Calculated effective electron mass and effective hole mass of sheets that contain selenium

We compute the effective electron mass and effective hole mass of 9 sheets that contain selenium with LDA, using SIESTA, and collect the results in the table below. Before computing these values, we optimize the structures with r2SCAN+D3(BJ).

| crystal | form | electron mass (mₑ) | hole mass (mₑ) |
|---|---|---|---|
| In2SeS | 3 layers | 0.152 | 2.80 |
| GaInSe2 | 2 layers | 0.139 | 2.70 |
| MoTeSe | 2 layers | 0.602 | 1.56 |
| WMoSe2S2 | 2 layers | 0.460 | 1.21 |
| W2Se3S | 2 layers | 0.431 | 1.18 |
| AgBiP2Se6 | 2 layers | 0.189 | 1.04 |
| GaSe | 3 layers | 0.295 | 0.99 |
| SnSeS | 3 layers | 0.335 | 0.66 |
| HfSeS | 3 layers | 0.330 | 0.18 |

The effective hole mass and the effective electron mass show no clear relation in this table.